The following table collects calculated distance to the site's neighbours and substitution energy for 9 point defects in crystals that contain aluminium. We obtain them with SevenNet-0 in SevenNet.

```json
[
  {"crystal": "SrAl2Si2", "crystal structure": "P-3m1", "defect": "Ba-doped, cell of 30 atoms", "mean distance to neighbours (Å)": 3.2704, "substitution energy (eV)": 0.02},
  {"crystal": "CaAlSi", "crystal structure": "P-6m2", "defect": "Sn-doped, cell of 24 atoms", "mean distance to neighbours (Å)": 2.6002, "substitution energy (eV)": 0.25},
  {"crystal": "Al2B3As5", "crystal structure": "R3m", "defect": "S-doped, cell of 30 atoms", "mean distance to neighbours (Å)": 2.2345, "substitution energy (eV)": 0.29},
  {"crystal": "Cr4AlCuS8", "crystal structure": "F-43m", "defect": "Br-doped, cell of 28 atoms", "mean distance to neighbours (Å)": 2.5877, "substitution energy (eV)": 0.37},
  {"crystal": "InAlSb2", "crystal structure": "R3m", "defect": "Ge-doped, −1% biaxial strain in the (0001) plane, cell of 28 atoms", "mean distance to neighbours (Å)": 2.7390, "substitution energy (eV)": 0.43},
  {"crystal": "Al2GaInN4", "crystal structure": "Pm", "defect": "Sn-doped, cell of 32 atoms", "mean distance to neighbours (Å)": 2.1161, "substitution energy (eV)": 1.31},
  {"crystal": "GaAlP2", "crystal structure": "P3m1", "defect": "Hg-doped, cell of 36 atoms", "mean distance to neighbours (Å)": 2.5389, "substitution energy (eV)": 1.79},
  {"crystal": "Mg2AlIN2", "crystal structure": "I-4m2", "defect": "Co-doped, cell of 30 atoms", "mean distance to neighbours (Å)": 1.9628, "substitution energy (eV)": 2.33},
  {"crystal": "AlHO2", "crystal structure": "Pa-3", "defect": "P-doped, cell of 32 atoms", "mean distance to neighbours (Å)": 1.4443, "substitution energy (eV)": 7.41}
]
```

The substitution energy ranges from 0.02 eV for Ba-doped SrAl2Si2 to 7.41 eV for P-doped AlHO2. When we move to crystals whose distance to the site's neighbours is larger, the substitution energy mostly becomes lower. The tendency does not hold for Ge-doped InAlSb2 and S-doped Al2B3As5. Although Ge-doped InAlSb2 has a larger distance to the site's neighbours (2.7390 Å against 2.2345 Å), its substitution energy is higher than that of S-doped Al2B3As5 (0.43 eV against 0.29 eV). All defects here carry no charge, and their energies assume that atoms are exchanged with the pure elements.